**Point defects in crystals that contain aluminium compared by change in volume per atom, distance to the site's neighbours and maximum gap near the Fermi level**

The change in volume per atom, distance to the site's neighbours and maximum gap near the Fermi level shown here were calculated for 11 point defects in crystals that contain aluminium with VASP at the PBE level.

```
crystal	crystal structure	defect	change in volume (%)	mean distance to neighbours (Å)	max. gap near the Fermi level (eV)
GaAlSb2	P-4m2	12.5% Cd	0.844	2.80	0.28
Al2SbAs	R3m	Mg-doped, cell of 28 atoms	0.562	2.68	0.63
Al4AsP3	P-4m2	Ge-doped, +1.5% biaxial strain in the (001) plane, cell of 32 atoms	1.242	2.50	1.14
Al4As3P	P-43m	Zn-doped, cell of 32 atoms	-0.079	2.46	1.32
AlInP2	P-4m2	Si-doped, cell of 32 atoms	-0.201	2.33	1.38
AlGa3In4N8	Pm	Cd-doped, cell of 32 atoms	2.219	2.24	0.39
Sc2AlInO6	R3	W-doped, cell of 40 atoms	-0.815	2.13	2.71
AlGaO3	R32	Zr-doped, cell of 40 atoms	4.594	2.10	3.40
Al5GaN6	P31m	Mg-doped, cell of 36 atoms	1.333	2.05	3.48
Al2GaN3	P6_3mc	4.17% C	0.530	1.97	2.47
AlN	zinc blende	Ge-doped, cell of 54 atoms	0.228	1.90	3.23
```

The largest maximum gap near the Fermi level belongs to Mg-doped Al5GaN6 with 3.48 eV, the smallest maximum gap near the Fermi level to GaAlSb2 with 12.5% Cd with 0.28 eV. Most crystals with a larger distance to the site's neighbours have a smaller maximum gap near the Fermi level, with some exceptions. Compare Ge-doped Al4AsP3 and Cd-doped AlGa3In4N8. With 2.50 Å, the distance to the site's neighbours of Ge-doped Al4AsP3 is larger than the 2.24 Å of Cd-doped AlGa3In4N8, yet its maximum gap near the Fermi level, 1.14 eV, is larger than 0.39 eV. Splitting the table by whether the crystals contain arsenic gives a mean maximum gap near the Fermi level of 1.03 eV for those 3 and 2.17 eV for the others.